Mean nearest-neighbour distance, density and elastic constant C11 of crystals of two elements

Listed are 11 crystals of two elements and their mean nearest-neighbour distance, density and elastic constant C11. The calculations used vdW-DF-C09 and were carried out in SIESTA.

| crystal | mean nearest-neighbour distance (Å) | density (g/cm³) | C11 (GPa) |
|---|---|---|---|
| WO3 (ReO3 type) | 1.91 | 6.939 | 664.41 |
| TiO2 (Pa-3) | 1.98 | 4.645 | 439.42 |
| HfO2 (I4_1/amd) | 2.06 | 8.367 | 370.48 |
| Al2Ru (I4/mmm) | 2.60 | 6.167 | 293.71 |
| VS2 (CdI2 type) | 2.34 | 3.919 | 194.92 |
| Ge3C (P3m1) | 2.15 | 5.428 | 135.59 |
| SnS2 (CdI2 type) | 2.61 | 4.498 | 129.07 |
| NbTe2 (P6_3/mmc) | 2.81 | 7.242 | 101.00 |
| PdPb2 (I4/mmm) | 2.97 | 12.062 | 92.69 |
| MnCl2 (R-3m) | 2.52 | 3.224 | 70.06 |
| CdSe (zinc blende) | 2.66 | 5.513 | 62.63 |

At one end of the elastic constant C11 column stands WO3 with 664.41 GPa. At the other end stands CdSe with 62.63 GPa. There is a broad trend in the table. A higher elastic constant C11 tends to go with a smaller mean nearest-neighbour distance, though not in every case.

Compare Al2Ru with Ge3C. With 293.71 GPa against 135.59 GPa, Al2Ru has the higher elastic constant C11. Its mean nearest-neighbour distance, however, is larger, at 2.60 Å against 2.15 Å. Taken as a group, the 3 crystals that contain oxygen have a mean elastic constant C11 of 491.44 GPa. The remaining crystals have a mean of 134.96 GPa.